Results for crystals of space group P-4m2: volume per atom and density

The table lists the volume per atom and density of 12 crystals of space group P-4m2, calculated with PBE in VASP 6.6.1.

<table>
<tr><th>crystal</th><th>volume per atom (Å³)</th><th>density (g/cm³)</th></tr>
<tr><td>Al3C2F</td><td>10.945</td><td>3.135</td></tr>
<tr><td>ZrHfTa2O8</td><td>11.040</td><td>9.521</td></tr>
<tr><td>Sc2Fe3Ru3C2</td><td>12.506</td><td>7.763</td></tr>
<tr><td>K3NaTa2Nb2O12</td><td>13.012</td><td>5.615</td></tr>
<tr><td>Sc2AlInN4</td><td>13.907</td><td>4.295</td></tr>
<tr><td>BaSr3Ca2Mo2O12</td><td>14.593</td><td>4.917</td></tr>
<tr><td>B2SbP</td><td>14.812</td><td>4.887</td></tr>
<tr><td>KLiTiN2</td><td>15.546</td><td>2.605</td></tr>
<tr><td>LiNd2AgP4</td><td>18.991</td><td>5.762</td></tr>
<tr><td>Ga2SbP</td><td>25.189</td><td>4.815</td></tr>
<tr><td>HgCdSe2</td><td>30.334</td><td>6.445</td></tr>
<tr><td>AlIn2TlSb4</td><td>35.391</td><td>5.560</td></tr>
</table>

Across these crystals, the volume per atom does not follow the density in any evident way. Dividing the mean atomic mass (in u) by the volume per atom (in Å³) and multiplying by 1.6605 yields the density in g/cm³. The highest density belongs to ZrHfTa2O8 (9.521 g/cm³), the lowest to KLiTiN2 (2.605 g/cm³).

A slight overestimate of volume is common with PBE. The resulting densities therefore lie a little below experiment.